For 7 films that contain fluorine, the net spin moment per atom and surface energy were computed with PBEsol. The program used was VASP 6.6.1. The table summarises the results.

```
crystal,crystal structure,film,net moment per atom (μB),surface energy (J/m²)
NaMoF6(001),Fm-3m,12.5 Å,0.12,0.1
BaNiF4(010),Cmc2_1,14.4 Å,0.33,0.3
AmRbO2F2(11-20),R-3m,8.5 Å,0.67,0.4
K2MnF4(001),I4/mmm,13.1 Å,0.71,0.2
VF2(001),rutile,6.5 Å,1.00,1.1
CrF2(010),P2_1/c,9.3 Å,1.33,0.9
MnF2(001),rutile,6.6 Å,1.67,0.5
```

Among these crystals, the net spin moment per atom is largest for MnF2(001) and smallest for NaMoF6(001), with values of 1.67 μB and 0.12 μB respectively. The table suggests a connection between net spin moment per atom and surface energy. Crystals with a larger net spin moment per atom usually show a higher surface energy as well. The trend does not hold for MnF2(001) and VF2(001). Although the net spin moment per atom of MnF2(001) is larger (1.67 μB compared with 1.00 μB), its surface energy of 0.5 J/m² is lower than the 1.1 J/m² of VF2(001).